# Refractive index, static permittivity and density for a set of crystals of four elements

For 6 crystals of four elements, the refractive index, static permittivity and density below were calculated with r2SCAN in the unnamed code.

```
crystal             long-wavelength refractive index  static relative permittivity  density (g/cm³)
MgHfIn2O6 (P-3m1)                               2.09                         18.93            6.926
La2MgSiO6 (R-3)                                 2.09                         24.59            6.399
Ba3MgNb2O9 (P-3m1)                              2.12                         39.01            6.182
Si2Ge3SnN8 (Pm)                                 2.16                          9.94            4.850
La4C4S3O (Cm)                                   2.31                         16.63            4.544
Zr2As3PS12 (Pm)                                 2.47                         10.61            2.815
```

The highest density belongs to MgHfIn2O6, at 6.926 g/cm³, and the lowest density to Zr2As3PS12, at 2.815 g/cm³. Crystals with a higher refractive index mostly have a lower density. Split the table: 3 crystals contain magnesium, with a mean density of 6.502 g/cm³. The others average 4.070 g/cm³.